Results for crystals of space group R3m: band gap, formation energy, volume per atom and density of states near the Fermi level

For 11 crystals of space group R3m, the band gap, formation energy, volume per atom and density of states near the Fermi level were calculated with r2SCAN using VASP 6.6.1, and the results are given below.

| crystal | band gap (eV) | formation energy (eV/atom) | volume per atom (Å³) | DOS within 0.2 eV of the Fermi level (states/eV per atom) |
|---|---|---|---|---|
| ZrGe5Sn4 | 0.00 | 0.133 | 29.00 | 0.20 |
| Ge5Sn2Pb | 0.00 | 0.147 | 28.04 | 0.14 |
| SiSn | 0.00 | 0.200 | 27.10 | 0.12 |
| CaSiGe | 0.00 | -0.480 | 23.14 | 0.19 |
| ZrVC2 | 0.00 | -0.163 | 13.81 | 0.56 |
| HfVSiC | 0.00 | -0.548 | 13.61 | 0.49 |
| AlCu2Pt | 0.00 | -0.448 | 13.02 | 0.23 |
| NbVSiN | 0.00 | -0.695 | 12.54 | 0.90 |
| VWPC | 0.00 | -0.333 | 12.11 | 0.48 |
| NbVCN | 0.00 | -0.837 | 10.14 | 0.42 |
| Ti3VC2N2 | 0.00 | -1.368 | 9.57 | 0.40 |

Crystals with a larger volume per atom mostly have a higher formation energy as well, though not without exception. HfVSiC has a larger volume per atom than VWPC (13.61 Å³ against 12.11 Å³), yet its formation energy is lower: -0.548 eV/atom against -0.333 eV/atom. For the 3 crystals that contain tin, the mean volume per atom comes to 28.05 Å³. The remaining crystals average 13.49 Å³.